## Table of density and volume per atom for crystals of space group I4_1/amd

With PET-MAD-S 1.6 in UPET, we calculate the density and volume per atom of 8 crystals of space group I4_1/amd and list them below. The formula gives the mean atomic mass directly, independent of the calculations.

| crystal | density (g/cm³) | mean atomic mass (u) | volume per atom (Å³) |
|---|---|---|---|
| CrB | 6.371 | 31 | 8.18 |
| MoB | 8.599 | 53 | 10.31 |
| ZnCdO2 | 7.606 | 52 | 11.45 |
| ZrTaC2 | 10.219 | 74 | 12.03 |
| SiGe2 | 4.392 | 58 | 21.85 |
| NaScSe2 | 4.178 | 56 | 22.45 |
| Sn2P | 6.317 | 89 | 23.52 |
| Sb | 7.017 | 122 | 28.81 |

The volume per atom is largest for Sb and smallest for CrB: 28.81 Å³ against 8.18 Å³. Crystals with a higher mean atomic mass mostly have a larger volume per atom as well. ZrTaC2 and NaScSe2 break the tendency. The mean atomic mass is higher for ZrTaC2 (74 u, against 56 u), while the volume per atom is smaller for ZrTaC2 (12.03 Å³, against 22.45 Å³).